Here are 10 point defects in crystals that contain nitrogen with their gap between filled and empty levels and maximum atomic spin moment. Every value comes from a PBE+D3(BJ) calculation in SIESTA 5.4.2. We used structures already relaxed with PBE and did not relax them again.

<table>
<tr><th>crystal</th><th>crystal structure</th><th>defect</th><th>gap between filled and empty levels (eV)</th><th>max. spin moment of an atom (μB)</th></tr>
<tr><td>Si3N4</td><td>P6_3/m</td><td>C-doped, cell of 28 atoms</td><td>0.52</td><td>0.70</td></tr>
<tr><td>Si5GeN8</td><td>Pm</td><td>C-doped, cell of 28 atoms</td><td>0.49</td><td>0.55</td></tr>
<tr><td>B3PN2</td><td>Cm</td><td>P vacancy (site 2 of 2), cell of 35 atoms</td><td>0.18</td><td>0.33</td></tr>
<tr><td>GaN</td><td>wurtzite</td><td>Ga vacancy, cell of 35 atoms</td><td>0.18</td><td>0.59</td></tr>
<tr><td>Si2GeN4</td><td>P2_1/m</td><td>Se-doped, cell of 28 atoms</td><td>0.06</td><td>0.37</td></tr>
<tr><td>Sn3N4</td><td>P6_3/m</td><td>C-doped, cell of 28 atoms</td><td>0.02</td><td>0.65</td></tr>
<tr><td>ZnSiN2</td><td>P3m1</td><td>N vacancy (next to 1 Si), cell of 35 atoms</td><td>0.00</td><td>0.24</td></tr>
<tr><td>Si2Ge3SnN8</td><td>Pm</td><td>Ge vacancy (site 3 of 3), cell of 27 atoms</td><td>0.00</td><td>0.83</td></tr>
<tr><td>Li4ZnH3N3</td><td>Imm2</td><td>16.7% C</td><td>0.00</td><td>0.54</td></tr>
<tr><td>InN</td><td>zinc blende</td><td>In vacancy, cell of 31 atoms</td><td>0.00</td><td>0.59</td></tr>
</table>

Knowing the maximum atomic spin moment here tells you little about the gap between filled and empty levels.